**Films that contain aluminium: mean nearest-neighbour distance and surface energy**

Listed here are 13 films that contain aluminium together with their mean nearest-neighbour distance and surface energy. The values come from PET-MAD-S 1.6 calculations run in UPET.

```
crystal           crystal structure    film  mean nearest-neighbour distance (Å)  surface energy (J/m²)
GaAlAs2(11-20)                 P3m1   4.0 Å                                2.398                    0.6
Al3Ga2As5(11-20)                R3m   4.0 Å                                2.396                    0.6
AlIn2As3(100)                 I-4m2   6.4 Å                                2.545                    0.7
GaAlP2(11-20)                  P3m1   7.7 Å                                2.321                    0.9
ZnAl3(111)               Cu3Au type   9.3 Å                                2.807                    0.9
Al7Ga(11-20)                   R-3m   4.1 Å                                2.807                    1.0
AlGaAu(11-20)                  R-3m   4.3 Å                                2.596                    1.1
YAl3(0001)                 P6_3/mmc   9.1 Å                                2.817                    1.2
ScAl2InN4(11-20)               P3m1   5.0 Å                                1.913                    1.7
AlCoW(0001)                  P3_112  10.7 Å                                2.514                    2.0
Al3Pt2(10-10)                 P-3m1  14.6 Å                                2.486                    2.0
V2Al5(100)                   P4/mbm   4.5 Å                                2.568                    2.2
AlCo(110)                 CsCl type  12.1 Å                                2.407                    2.4
```

The mean surface energy is 0.6 J/m² among the 3 crystals that contain arsenic and 1.5 J/m² among those that do not. No clear trend links the surface energy to the mean nearest-neighbour distance in the data shown.